### Worked example: the volume per atom, density and formation energy of crystals of three elements

Here we look at 13 crystals of three elements. Their volume per atom, density and formation energy, as listed below, are results of calculations with rev-vdW-DF2, performed in VASP. Only the mean atomic mass is not a calculated quantity here, as it follows from the formula.

| crystal | structure | volume per atom (Å³) | density (g/cm³) | formation energy (eV/atom) | mean atomic mass (u) |
|---|---|---|---|---|---|
| Hf2SeS3 | Imm2 | 22.7 | 6.497 | -1.4224 | 89 |
| Sb2Te2Se | C2/m | 31.0 | 6.194 | -0.1568 | 116 |
| Sb2TeSe2 | C2/m | 29.0 | 6.056 | -0.2344 | 106 |
| Ge3Sn5O8 | P4mm | 16.5 | 5.904 | -1.3546 | 59 |
| MnPtS4 | P2/m | 17.8 | 5.886 | -0.5482 | 63 |
| In2BiBr | P-6m2 | 37.5 | 5.743 | -0.2428 | 130 |
| In2TeSe | Cm | 33.1 | 5.475 | -0.3769 | 109 |
| BiSbS4 | P1 | 23.7 | 5.367 | -0.3823 | 76 |
| GeSn3O6 | R3 | 16.5 | 5.296 | -1.5913 | 52 |
| Sb2AsS2 | C2/m | 24.2 | 5.241 | -0.2632 | 77 |
| GePbP2 | R3m | 27.8 | 5.105 | 0.1427 | 85 |
| CoPS3 | C2/m | 17.3 | 3.574 | -0.3634 | 37 |
| Ca2MgO3 | Immm | 12.4 | 3.395 | -3.0522 | 25 |

The volume per atom ranges from 12.4 Å³ for Ca2MgO3 to 37.5 Å³ for In2BiBr. There is a general tendency for the volume per atom to be larger where the mean atomic mass is higher. The tendency does not hold for every pair. Compare Hf2SeS3 and Sb2AsS2: Hf2SeS3 has the higher mean atomic mass (89 u against 77 u), while its volume per atom is smaller (22.7 Å³ against 24.2 Å³).